We calculated the band gaps of 9 crystals of space group P3m1 with PBE, using GPAW with local orbitals. The results are shown in the table below. Before these calculations, the crystal structures had been relaxed with PBEsol. The column with the mean atomic mass is different from the others, because it depends only on the formula and not on any calculation.

| crystal | mean atomic mass (u) | band gap (eV) |
|---|---|---|
| Mg3Zn2CdS6 | 42 | 1.993 |
| MgZnTe2 | 86 | 1.468 |
| Mg3Zn2CdSe6 | 66 | 1.311 |
| Mg3Zn2CdTe6 | 90 | 1.207 |
| InAlN2 | 42 | 0.978 |
| MgZnGeO3 | 35 | 0.847 |
| Pb2TeS | 144 | 0.187 |
| GaInAsN | 68 | 0.000 |
| Ga3SbN2 | 60 | 0.000 |

Consider the series Mg3Zn2CdS6 1.993 eV, Mg3Zn2CdSe6 1.311 eV, Mg3Zn2CdTe6 1.207 eV. Only one element changes here, each time to the next one down the same group, and the band gap goes down at each step. In this table, the mean atomic mass and the band gap do not seem to be related in any clear way.